### Table: lattice parameter a, longitudinal speed of sound and density of crystals of the Cu3Au type

Below are lattice parameter a, longitudinal speed of sound and density of 12 crystals of the Cu3Au type. All values come from PET-OMat-S calculations run in UPET.

| crystal | a (Å) | longitudinal speed of sound (km/s) | density (g/cm³) |
|---|---|---|---|
| Ni3Si | 3.50 | 6.77 | 7.91 |
| FeRu3 | 3.74 | 6.17 | 11.42 |
| CuRu3 | 3.78 | 5.70 | 11.29 |
| AgRu3 | 3.88 | 5.59 | 11.67 |
| TaRu3 | 3.90 | 5.49 | 13.59 |
| Co3Pt | 3.65 | 4.46 | 12.68 |
| Co3Ir | 3.62 | 4.41 | 12.94 |
| Cu3Ge | 3.71 | 4.21 | 8.55 |
| Mg3Hg | 4.41 | 3.38 | 5.31 |
| YSn3 | 4.72 | 3.31 | 7.01 |
| CaSn3 | 4.77 | 3.16 | 6.05 |
| LaPb3 | 4.98 | 2.58 | 10.21 |

- Where the lattice parameter a is larger, the longitudinal speed of sound is lower in most cases.
- CuRu3 and Co3Ir run against this: CuRu3 has the larger lattice parameter a (3.78 Å against 3.62 Å), yet its longitudinal speed of sound is higher, 5.70 km/s against 4.41 km/s.
- The longitudinal speed of sound spans 2.58 km/s (LaPb3) to 6.77 km/s (Ni3Si).
- FeRu3 and Cu3Ge have nearly the same lattice parameter a (3.74 Å and 3.71 Å), but their longitudinal speed of sound differs clearly: 6.17 km/s against 4.21 km/s.